Comparing crystals of three elements by Young's modulus, maximum zone-centre phonon frequency without LO shift and bulk modulus

Each of the 12 crystals of three elements in this table comes with its Young's modulus, maximum zone-centre phonon frequency without LO shift and bulk modulus, as calculated with MACE-MPA-0 in MACE 0.3.16.

\begin{tabular}{lrrrr}
\hline
crystal & structure & Young's modulus (GPa) & max. phonon at Γ, no LO shift (cm⁻¹) & bulk modulus (GPa) \\
\hline
SnSiO4 & Pnc2 & 148 & 788.75 & 135.8 \\
MgHfO3 & R-3 & 188 & 633.21 & 143.3 \\
NbSnC2 & P-4m2 & 87 & 412.84 & 88.4 \\
Al2Ni3Cu & P-6m2 & 166 & 367.54 & 158.2 \\
Al3Ni2Cu3 & P-6m2 & 141 & 361.29 & 129.5 \\
Al2CoCu & P2/m & 151 & 345.40 & 129.8 \\
Al2Ga3Fe5 & C2/m & 126 & 296.07 & 123.7 \\
Co3Ni4Cu & P3m1 & 220 & 274.39 & 190.8 \\
TiTaMo2 & Cmm2 & 180 & 211.37 & 201.0 \\
Ge3SnTe4 & C2/m & 68 & 154.32 & 44.8 \\
NdAuPb & P6\_3mc & 87 & 125.87 & 66.1 \\
Ta3Nb3In2 & Pmm2 & 127 & 96.19 & 115.0 \\
\hline
\end{tabular}

Co3Ni4Cu has the highest Young's modulus in the table, at 220 GPa, and Ge3SnTe4 the lowest, at 68 GPa. There is a clear tendency here for a higher Young's modulus to come with a higher bulk modulus. The trend does not hold for MgHfO3 and Al2Ni3Cu. With 188 GPa against 166 GPa, MgHfO3 is the one whose Young's modulus is higher, but its bulk modulus is lower (143.3 GPa against 158.2 GPa).